# Electron affinity, minimum direct gap and ionisation energy of films that contain silicon

I calculated electron affinity, minimum direct gap and ionisation energy for 9 films that contain silicon with PBE, using the unnamed plane-wave code. The results are collected in the table below.

```
crystal,crystal structure,film,electron affinity (eV),minimum direct gap (eV),ionisation energy (eV)
SiGe3(11-20),R3m,"12.0 Å, H-capped",3.6,0.9,4.4
SiC(10-10),wurtzite,"21.4 Å, H-capped",2.5,2.8,4.9
Si2GeSn(11-20),P3m1,"10.3 Å, H-capped",3.5,1.3,4.6
ZnSiO3(100),C2/m,5.0 Å,4.5,2.1,6.5
SiGe5(010),Imm2,"18.1 Å, H-capped",3.9,0.8,4.3
SiGe(11-20),wurtzite,"9.9 Å, H-capped",3.3,1.7,4.6
Lu2Si3N4O3(100),P-42_1m,7.6 Å,3.2,1.3,4.5
SiSn(010),Amm2,"6.4 Å, H-capped",4.0,0.4,4.3
SiO2(100),–,"8 Å, O at the surface",4.0,4.6,8.6
```

Within this set, the minimum direct gap does not follow the electron affinity in any recognizable manner. I find the largest electron affinity for ZnSiO3(100) (4.5 eV) and the smallest for SiC(10-10) (2.5 eV).